A table of distance to the site's neighbours, density of states near the Fermi level and change in volume per atom for point defects in crystals that contain tantalum

We calculated the distance to the site's neighbours, density of states near the Fermi level and change in volume per atom for 10 point defects in crystals that contain tantalum, using LDA in VASP, and collected the results in the table that follows.

\begin{tabular}{lrrrrr}
\hline
crystal & crystal structure & defect & mean distance to neighbours (Å) & DOS within 0.4 eV of the Fermi level (states/eV per atom) & change in volume (\%) \\
\hline
TiTaNbC3 & I4mm & W-doped, cell of 30 atoms & 2.1749 & 0.324 & -0.544 \\
TaVC2 & R-3m & W-doped, cell of 28 atoms & 2.1640 & 0.429 & -0.507 \\
TaMoS4 & P-6m2 & 25\% Sb & 2.5865 & 0.219 & 2.407 \\
ZrTaNb2N4 & P3m1 & Bi-doped, −2.4\% biaxial strain in the (0001) plane, cell of 32 atoms & 2.3648 & 0.242 & 1.636 \\
TaPbS2 & P6\_3/mmc & 6.25\% O & 2.0811 & 0.271 & -1.137 \\
TaCo6W & P-6m2 & 5.56\% Ni, +0.75\% biaxial strain in the (0001) plane & 2.5106 & 0.893 & 0.103 \\
HfTaC2 & R-3m & 7.14\% Cl & 2.4859 & 0.246 & 3.149 \\
Ba2TaFeO6 & P4/mmm & 16.7\% H & 1.9869 & 0.358 & -1.901 \\
TaNb3CN3 & P4mm & W-doped, cell of 32 atoms & 2.1772 & 0.410 & -0.330 \\
TaB2 & P6/mmm & 25\% Nb & 2.4150 & 0.309 & 0.131 \\
\hline
\end{tabular}

HfTaC2 with 7.14% Cl comes out with the largest change in volume per atom in the table, 3.149 %, while Ba2TaFeO6 with 16.7% H has the smallest, −1.901 %. There is a tendency here: where the change in volume per atom is larger, the distance to the site's neighbours is usually larger too. The tendency does not hold for every pair. Bi-doped ZrTaNb2N4 has the larger change in volume per atom (1.636 % against 0.103 % for TaCo6W with 5.56% Ni), yet its distance to the site's neighbours of 2.3648 Å is smaller than that of TaCo6W with 5.56% Ni, at 2.5106 Å.